### Mean nearest-neighbour distance, product of resistivity and mean free path and minimum optical phonon frequency across a set of crystals that contain titanium

The workflow computed mean nearest-neighbour distance, product of resistivity and mean free path and minimum optical phonon frequency for 10 crystals that contain titanium. It used PBEsol as the method and the unnamed code as the program. The results are collected in the following table. Unlike the other values, the mean atomic mass requires no calculation. The formula determines it.

| crystal | mean nearest-neighbour distance (Å) | resistivity × mean free path (×10⁻¹⁶ Ω m²) | min. optical phonon at Γ (cm⁻¹) | mean atomic mass (u) |
|---|---|---|---|---|
| TiWC (Cmmm) | 2.0589 | 10.9 | -71.6 | 81 |
| ZrTiN (Pmn2_1) | 2.1298 | 14.0 | 61.1 | 51 |
| TiNb2Ru3 (P-3m1) | 2.6661 | 7.5 | 72.3 | 89 |
| Ti3Cu2W (P4/mmm) | 2.6487 | 8.8 | 101.3 | 76 |
| HfTiSi2Ge2 (F222) | 2.6221 | 12.9 | 103.8 | 71 |
| TiGaRu2 (P4/mmm) | 2.6085 | 9.9 | 123.0 | 80 |
| Ti2AlRu (Heusler) | 2.6836 | 12.4 | 140.9 | 56 |
| Ti2V2SiGe (P4mm) | 2.5362 | 14.4 | 142.5 | 50 |
| Ti2AlMo (P4/mmm) | 2.7085 | 11.8 | 174.0 | 55 |
| TiMoN (P3m1) | 2.0649 | 11.4 | 200.1 | 53 |

The product of resistivity and mean free path is largest for Ti2V2SiGe (14.4 ×10⁻¹⁶ Ω m²) and smallest for TiNb2Ru3 (7.5 ×10⁻¹⁶ Ω m²). Sorting by mean atomic mass gives a rough picture of the product of resistivity and mean free path. Crystals with a higher mean atomic mass mostly have a smaller product of resistivity and mean free path. HfTiSi2Ge2 and TiMoN are an example of an exception. Although the mean atomic mass of HfTiSi2Ge2 is higher, at 71 u against 53 u, its product of resistivity and mean free path is larger, at 12.9 ×10⁻¹⁶ Ω m² against 11.4 ×10⁻¹⁶ Ω m². The comparison of TiWC with Ti3Cu2W gives another exception. TiWC reaches the higher mean atomic mass of the two, with 81 u for TiWC and 76 u for Ti3Cu2W. For product of resistivity and mean free path, the value of TiWC is larger, with 10.9 ×10⁻¹⁶ Ω m² for TiWC and 8.8 ×10⁻¹⁶ Ω m² for Ti3Cu2W. The mean product of resistivity and mean free path is 9.9 ×10⁻¹⁶ Ω m² for the 3 crystals that contain ruthenium and 12.0 ×10⁻¹⁶ Ω m² for all others. In the phonon table, a negative frequency is the convention for an imaginary one. Any imaginary frequency indicates that this form of the structure is unstable.